Below are 10 chlorine-doped crystals with their distance to the site's neighbours and change in volume per atom, calculated with r2SCAN using VASP.

```
crystal     crystal structure                      defect  mean distance to neighbours (Å)  change in volume (%)
MgTe                      R3m  Cl-doped, cell of 24 atoms                            2.691                 -1.15
PbSe                rock salt  Cl-doped, cell of 32 atoms                            3.184                  0.30
PbSe2                  I4/mcm  Cl-doped, cell of 24 atoms                            2.959                  0.36
Ga4SnSb2Te              I-42m  Cl-doped, cell of 32 atoms                            2.805                  0.50
ZrSiS                  P4/nmm  Cl-doped, cell of 24 atoms                            2.771                  0.61
Zr3CN2                  P-6m2  Cl-doped, cell of 36 atoms                            2.521                  1.87
TiWC2                    R-3m  Cl-doped, cell of 52 atoms                            2.484                  2.73
BaRuO3               P6_3/mmc  Cl-doped, cell of 30 atoms                            2.397                  3.37
ZrHf3O8                  P2/m  Cl-doped, cell of 24 atoms                            2.502                  4.74
BaSnO3                 I4/mcm  Cl-doped, cell of 30 atoms                            2.439                  6.03
```

As a rule, a larger change in volume per atom comes with a smaller distance to the site's neighbours here, with some exceptions. The tendency does not hold for Cl-doped PbSe2 and Cl-doped MgTe. With 0.36 %, Cl-doped PbSe2 has a larger change in volume per atom than Cl-doped MgTe (-1.15 %), while its distance to the site's neighbours, 2.959 Å, is larger than that of Cl-doped MgTe (2.691 Å).

The range of change in volume per atom runs from -1.15 % for Cl-doped MgTe up to 6.03 % for Cl-doped BaSnO3. The mean change in volume per atom is 4.71 % among the 3 crystals that contain oxygen and 0.75 % among the others.